Listed here are the substitution energy, distance to the site's neighbours and change in volume per atom of 9 point defects in crystals that contain manganese, each value calculated with PET-OMat-S in UPET.

<table>
<tr><th>crystal</th><th>crystal structure</th><th>defect</th><th>substitution energy (eV)</th><th>mean distance to neighbours (Å)</th><th>change in volume (%)</th></tr>
<tr><td>MgMn</td><td>CsCl type</td><td>Cu-doped, cell of 32 atoms</td><td>-0.547</td><td>2.7592</td><td>-0.70</td></tr>
<tr><td>Ti2MnOs</td><td>Heusler</td><td>Co-doped, cell of 32 atoms</td><td>-0.532</td><td>2.6530</td><td>-0.23</td></tr>
<tr><td>Mn2HgSn</td><td>Pmmm</td><td>Zn-doped, cell of 32 atoms</td><td>-0.298</td><td>2.8464</td><td>-1.89</td></tr>
<tr><td>MnPt3</td><td>Cu3Au type</td><td>Ni-doped, cell of 32 atoms</td><td>0.254</td><td>2.7281</td><td>-0.87</td></tr>
<tr><td>MnPd</td><td>CsCl type</td><td>Fe-doped, cell of 32 atoms</td><td>0.571</td><td>2.6721</td><td>-0.43</td></tr>
<tr><td>MnS</td><td>R-3m</td><td>Fe-doped, cell of 28 atoms</td><td>0.717</td><td>2.4666</td><td>-0.32</td></tr>
<tr><td>Mn2SeS</td><td>R-3m</td><td>I-doped, cell of 28 atoms</td><td>1.038</td><td>2.8998</td><td>4.66</td></tr>
<tr><td>VMn2Al</td><td>Heusler</td><td>Zn-doped, cell of 32 atoms</td><td>1.163</td><td>2.5241</td><td>0.18</td></tr>
<tr><td>MnB2</td><td>P6/mmm</td><td>Ag-doped, cell of 24 atoms</td><td>4.769</td><td>2.4078</td><td>7.10</td></tr>
</table>

Of the crystals listed, Ag-doped MnB2 has the highest substitution energy (4.769 eV) and Cu-doped MgMn the lowest substitution energy (-0.547 eV). Crystals with a larger change in volume per atom mostly have a higher substitution energy as well. I note Cu-doped MgMn and Zn-doped Mn2HgSn as one departure from the rule. The change in volume per atom of Cu-doped MgMn (-0.70 %) is larger than that of Zn-doped Mn2HgSn (-1.89 %), and still its substitution energy, -0.547 eV, is lower than -0.298 eV.

I consider only neutral defects, with energies given for atoms exchanged with the pure elements.